### Calculated band gaps of crystals that contain titanium

The table below lists the band gaps of 6 crystals that contain titanium, calculated with TASK in GPAW. All geometries come from an earlier relaxation with r2SCAN. The column for mean atomic mass follows from each formula and is not an output of the calculations.

| crystal | band gap (eV) | mean atomic mass (u) |
|---|---|---|
| Ti4Pb2O9F2 (C2/m) | 3.1 | 46.34 |
| ZrHf2TiO8 (I-42m) | 4.2 | 52.01 |
| Lu4Ti3O12 (R-3) | 3.5 | 54.50 |
| HfTiSn2S8 (C2/m) | 0.9 | 60.02 |
| PbTiO3 (P4mm) | 2.6 | 60.61 |
| TiCu2HgS4 (I-42m) | 0.5 | 62.97 |

Where mean atomic mass is higher, band gap is usually smaller. Compare ZrHf2TiO8 with Ti4Pb2O9F2. The mean atomic mass of ZrHf2TiO8 is higher (52.01 u against 46.34 u), yet its band gap (4.2 eV) is larger than that of Ti4Pb2O9F2 (3.1 eV).